Change in volume per atom, distance to the site's neighbours, maximum gap near the Fermi level and substitution energy for a set of gallium-doped crystals

Here are calculated values for 11 gallium-doped crystals, covering change in volume per atom, distance to the site's neighbours, maximum gap near the Fermi level and substitution energy, obtained with r2SCAN using the unnamed code.

| crystal | crystal structure | defect | change in volume (%) | mean distance to neighbours (Å) | max. gap near the Fermi level (eV) | substitution energy (eV) |
|---|---|---|---|---|---|---|
| SrTiO3 | cubic perovskite | Ga-doped, cell of 40 atoms | 0.01 | 1.9775 | 2.31 | 6.077 |
| Mg3ZnO4 | Pm-3m | Ga-doped, cell of 32 atoms | 2.02 | 2.1280 | 2.47 | 4.882 |
| LaAlO3 | R-3c | Ga-doped, cell of 40 atoms | 1.05 | 1.9563 | 4.50 | 3.367 |
| Sr2TaAlO6 | Fm-3m | Ga-doped, cell of 40 atoms | 1.06 | 1.9505 | 4.24 | 3.308 |
| MnSiN2 | Pna2_1 | Ga-doped, cell of 32 atoms | 0.85 | 1.9153 | 2.29 | 2.842 |
| MgSe | wurtzite | Ga-doped, cell of 48 atoms | 0.34 | 2.6241 | 2.26 | 2.817 |
| Ca2SnO4 | Pbam | Ga-doped, cell of 56 atoms | −0.76 | 2.0612 | 3.48 | 2.370 |
| AlIn5AsP5 | P3m1 | Ga-doped, cell of 48 atoms | 0.01 | 2.4608 | 0.86 | 0.513 |
| Si7Ge | Pm | Ga-doped, cell of 32 atoms | 0.32 | 2.4047 | 0.32 | 0.472 |
| Mg3Zn2CdO6 | P31m | Ga-doped, cell of 36 atoms | 0.52 | 1.8662 | 1.78 | −0.206 |
| BiFeO3 | R3c | Ga-doped, cell of 40 atoms | −0.16 | 2.0106 | 1.88 | −0.729 |

On the whole, a larger maximum gap near the Fermi level goes along with a higher substitution energy in this set. This does not hold for Ga-doped Sr2TaAlO6 and Ga-doped SrTiO3: the maximum gap near the Fermi level of Ga-doped Sr2TaAlO6 is larger (4.24 eV compared with 2.31 eV), but its substitution energy is lower, 3.308 eV against 6.077 eV. Of all the entries, Ga-doped SrTiO3 shows the highest substitution energy (6.077 eV) and Ga-doped BiFeO3 the lowest (−0.729 eV).

The defect energies are for neutral defects, with atoms exchanged with the pure elements.